We ran PBE in VASP 6.6.1 on 12 crystals of space group Pm. What came out is the minimum direct gaps you see in the table. We didn't relax the structures in this step. They'd been relaxed with PBEsol before. The mean atomic mass is here for reference. It's fixed by the formula, not computed.

| crystal | mean atomic mass (u) | minimum direct gap (eV) |
|---|---|---|
| Si5GeN8 | 23.22 | 4.2 |
| Sc3Al5N8 | 23.86 | 3.5 |
| Li4Cd2SiGeO8 | 30.08 | 3.0 |
| SiGe2SnO8 | 35.00 | 1.8 |
| ZrHfTi2O8 | 41.12 | 3.1 |
| WSiO5 | 41.70 | 2.7 |
| HfSiSn2O8 | 47.67 | 2.0 |
| ZrWO5 | 50.72 | 1.1 |
| ZrHfTi2S8 | 51.83 | 0.5 |
| GeSn2N4 | 52.30 | 0.5 |
| MgZnBi4O12 | 62.09 | 0.2 |
| Bi4Te3Se3 | 145.56 | 0.8 |

Put the mean atomic mass next to the minimum direct gap. Mostly, when one goes up, the other goes down. Here's an exception. The mean atomic mass of WSiO5, 41.70 u, is higher than the 35.00 u of SiGe2SnO8. Even so, the minimum direct gap of WSiO5 is larger: 2.7 eV, where SiGe2SnO8 has 1.8 eV.